Crystals of four elements: density, Poisson's ratio and longitudinal speed of sound

The table below lists the density, Poisson's ratio and longitudinal speed of sound of 7 crystals of four elements, calculated with PET-OMAD-S in UPET 0.3.1.

```
crystal           density (g/cm³)  Poisson's ratio  longitudinal speed of sound (km/s)
Cd4TeSe2S (Cm)              5.565             0.36                                3.53
KLiCdTe2 (I-4m2)            4.567             0.33                                2.56
LiAlPI (R3m)                3.141             0.31                                3.18
Ti2NbMoN2 (Imm2)            6.967             0.29                                6.77
BaSrBrN (P2/m)              5.020             0.28                                3.74
AlInB3N5 (Cm)               4.951             0.26                                9.55
TaWSi2Ge2 (Cmmm)           10.716             0.21                                5.77
```

Of all entries, Cd4TeSe2S has the highest Poisson's ratio (0.36) and TaWSi2Ge2 the lowest (0.21). Crystals with a higher Poisson's ratio mostly have a lower longitudinal speed of sound. Compared with KLiCdTe2, Cd4TeSe2S has the higher Poisson's ratio (0.36 against 0.33), but its longitudinal speed of sound, 3.53 km/s, is higher than the 2.56 km/s of KLiCdTe2.